The table lists elastic constant C33, elastic constant C12 and Young's modulus for 10 crystals of space group P4/mmm that contain chlorine, calculated with MACE-MPA-0 in MACE.

| crystal | C33 (GPa) | C12 (GPa) | Young's modulus (GPa) |
|---|---|---|---|
| Cs2BrCl | 31.9 | 5 | 16 |
| Tl2ICl | 34.1 | 16 | 17 |
| In2ICl | 35.2 | 20 | 16 |
| Rb6IClO2 | 39.0 | 11 | 29 |
| CsSrI2Cl | 42.7 | 4 | 18 |
| LiAgBrCl | 46.9 | 23 | 27 |
| Li6BrClO2 | 97.6 | 37 | 97 |
| Cd2AgCCl | 119.1 | 46 | 61 |
| Y2PBr2Cl | 160.1 | 31 | 65 |
| MgZr2P3Cl | 228.9 | 78 | 140 |

Elastic constant C33 and Young's modulus tend to rise together. In2ICl is an exception: its elastic constant C33 is higher than that of Tl2ICl (35.2 GPa against 34.1 GPa), yet its Young's modulus is lower (16 GPa against 17 GPa). Averaged over the 4 crystals that contain iodine, the Young's modulus is 20 GPa. Over the others it is 68 GPa.